Each row holds one of 9 films that contain silicon, with its work function and mean nearest-neighbour distance as calculated by r2SCAN in the unnamed code.

| crystal | crystal structure | film | work function (eV) | mean nearest-neighbour distance (Å) |
|---|---|---|---|---|
| BaSi2(10-11) | P6/mmm | 11.6 Å | 3.00 | 2.70 |
| Zr2Hf4Si3(100) | – | 10 Å, Zr at the surface | 2.72 | 2.68 |
| SrPt2Si(11-20) | P6_222 | 7.2 Å | 3.72 | 2.49 |
| La2Co2SiAs(100) | – | 8 Å, As at the surface | 2.65 | 2.45 |
| TiSi(010) | Pnma | 10.9 Å | 3.94 | 2.45 |
| PdSi(100) | Pnma | 8.3 Å | 4.94 | 2.40 |
| NiSi2(110) | fluorite | 5.8 Å | 5.06 | 2.31 |
| Si7C(010) | Cm | 9.1 Å | 5.00 | 2.10 |
| MoSiC2(11-20) | P6_3mc | 4.7 Å | 4.72 | 1.86 |

The table's largest work function belongs to NiSi2(110) (5.06 eV), its smallest to La2Co2SiAs(100) (2.65 eV). The data show a tendency for the work function to fall as the mean nearest-neighbour distance rises, so crystals with a larger mean nearest-neighbour distance mostly show a smaller work function. Compare BaSi2(10-11) with La2Co2SiAs(100): BaSi2(10-11) has a larger mean nearest-neighbour distance (2.70 Å against 2.45 Å), and still its work function is larger (3.00 eV against 2.65 eV).